# Computed values for crystals that contain silver: linear thermal expansion coefficient at 300 K and minimum optical phonon frequency

What follows is a table of 21 crystals that contain silver. The linear thermal expansion coefficient at 300 K and minimum optical phonon frequency given for each were calculated in UPET with PET-OMAD-S.

```json
[
  {"crystal": "AlAg (R-3m)", "linear thermal expansion at 300 K (×10⁻⁶/K)": 17.44, "min. optical phonon at Γ (cm⁻¹)": 66},
  {"crystal": "MgAgBi (half-Heusler)", "linear thermal expansion at 300 K (×10⁻⁶/K)": 21.90, "min. optical phonon at Γ (cm⁻¹)": 115},
  {"crystal": "Ag3Sn (Cu3Au type)", "linear thermal expansion at 300 K (×10⁻⁶/K)": 17.94, "min. optical phonon at Γ (cm⁻¹)": 92},
  {"crystal": "GaAgO2 (R-3m)", "linear thermal expansion at 300 K (×10⁻⁶/K)": 9.15, "min. optical phonon at Γ (cm⁻¹)": 80},
  {"crystal": "AgRu3 (P4/mmm)", "linear thermal expansion at 300 K (×10⁻⁶/K)": 9.82, "min. optical phonon at Γ (cm⁻¹)": 110},
  {"crystal": "MgScAg2 (Heusler)", "linear thermal expansion at 300 K (×10⁻⁶/K)": 18.57, "min. optical phonon at Γ (cm⁻¹)": 85},
  {"crystal": "AgIr3 (P4/mmm)", "linear thermal expansion at 300 K (×10⁻⁶/K)": 7.27, "min. optical phonon at Γ (cm⁻¹)": 96},
  {"crystal": "BaAgSF (P4/nmm)", "linear thermal expansion at 300 K (×10⁻⁶/K)": 20.87, "min. optical phonon at Γ (cm⁻¹)": 47},
  {"crystal": "NaAgCl2 (P4/mmm)", "linear thermal expansion at 300 K (×10⁻⁶/K)": 32.42, "min. optical phonon at Γ (cm⁻¹)": 52},
  {"crystal": "Ag2F (CdI2 type)", "linear thermal expansion at 300 K (×10⁻⁶/K)": 21.02, "min. optical phonon at Γ (cm⁻¹)": 81},
  {"crystal": "AgInTe2 (I-42d)", "linear thermal expansion at 300 K (×10⁻⁶/K)": 11.07, "min. optical phonon at Γ (cm⁻¹)": 33},
  {"crystal": "YAlAg2 (Heusler)", "linear thermal expansion at 300 K (×10⁻⁶/K)": 19.20, "min. optical phonon at Γ (cm⁻¹)": 90},
  {"crystal": "Al2CuAg (R3m)", "linear thermal expansion at 300 K (×10⁻⁶/K)": 16.59, "min. optical phonon at Γ (cm⁻¹)": 40},
  {"crystal": "Ag2O (CdI2 type)", "linear thermal expansion at 300 K (×10⁻⁶/K)": 11.99, "min. optical phonon at Γ (cm⁻¹)": 126},
  {"crystal": "AlAg (NiAs type)", "linear thermal expansion at 300 K (×10⁻⁶/K)": 4.52, "min. optical phonon at Γ (cm⁻¹)": 48},
  {"crystal": "K2AgP (Cmcm)", "linear thermal expansion at 300 K (×10⁻⁶/K)": 28.87, "min. optical phonon at Γ (cm⁻¹)": 72},
  {"crystal": "Ag2HgI4 (P-42m)", "linear thermal expansion at 300 K (×10⁻⁶/K)": 11.43, "min. optical phonon at Γ (cm⁻¹)": 23},
  {"crystal": "LiAg2Si (Heusler)", "linear thermal expansion at 300 K (×10⁻⁶/K)": 22.67, "min. optical phonon at Γ (cm⁻¹)": 99},
  {"crystal": "Li2AgAu (Heusler)", "linear thermal expansion at 300 K (×10⁻⁶/K)": 29.22, "min. optical phonon at Γ (cm⁻¹)": 89},
  {"crystal": "Al2CuAg (P-6m2)", "linear thermal expansion at 300 K (×10⁻⁶/K)": 21.28, "min. optical phonon at Γ (cm⁻¹)": 61},
  {"crystal": "Al3Ag (P-6m2)", "linear thermal expansion at 300 K (×10⁻⁶/K)": 16.73, "min. optical phonon at Γ (cm⁻¹)": 75}
]
```

The largest linear thermal expansion coefficient at 300 K in the table belongs to NaAgCl2 (32.42 ×10⁻⁶/K), the smallest to AlAg (NiAs type) (4.52 ×10⁻⁶/K). Between the minimum optical phonon frequency and the linear thermal expansion coefficient at 300 K no clear relation can be seen in this table. For GaAgO2 the minimum optical phonon frequency is 80 cm⁻¹, for Ag2F it is 81 cm⁻¹, hardly different. The linear thermal expansion coefficient at 300 K of the two, 9.15 ×10⁻⁶/K and 21.02 ×10⁻⁶/K, differs clearly.